## Table of volume per atom and density for crystals of space group Imm2 that contain nitrogen

For 12 crystals of space group Imm2 that contain nitrogen, the volume per atom and density were calculated with PET-MAD-S 1.6+D3(BJ) in UPET. The results are listed in the table below. The mean atomic masses are determined by the formulas, not by the calculations.

\begin{tabular}{lrrr}
\hline
crystal & mean atomic mass (u) & volume per atom (Å³) & density (g/cm³) \\
\hline
AlB2N3 & 15.10 & 7.170 & 3.50 \\
AlB7N8 & 13.42 & 9.783 & 2.28 \\
AlBN2 & 16.45 & 9.900 & 2.76 \\
InB7N8 & 18.91 & 10.394 & 3.02 \\
ScAlInN3 & 38.13 & 10.623 & 5.96 \\
YSc2Al2N5 & 30.28 & 10.811 & 4.65 \\
AlGa2N3 & 34.74 & 10.957 & 5.27 \\
ScGaInN3 & 45.25 & 10.977 & 6.85 \\
Y2Sc3Ga2N7 & 39.30 & 11.699 & 5.58 \\
LuScInN3 & 62.79 & 12.245 & 8.52 \\
AlIn2N3 & 49.77 & 13.527 & 6.11 \\
In3AsPN & 77.39 & 22.344 & 5.75 \\
\hline
\end{tabular}

Sorted by mean atomic mass, the crystals fall roughly into the same order by volume per atom. A higher mean atomic mass usually comes with a larger volume per atom. The tendency does not hold for AlB2N3 and AlB7N8. The mean atomic mass of AlB2N3, 15.10 u, is higher than that of AlB7N8, 13.42 u, but its volume per atom, 7.170 Å³, is smaller than the 9.783 Å³ of AlB7N8.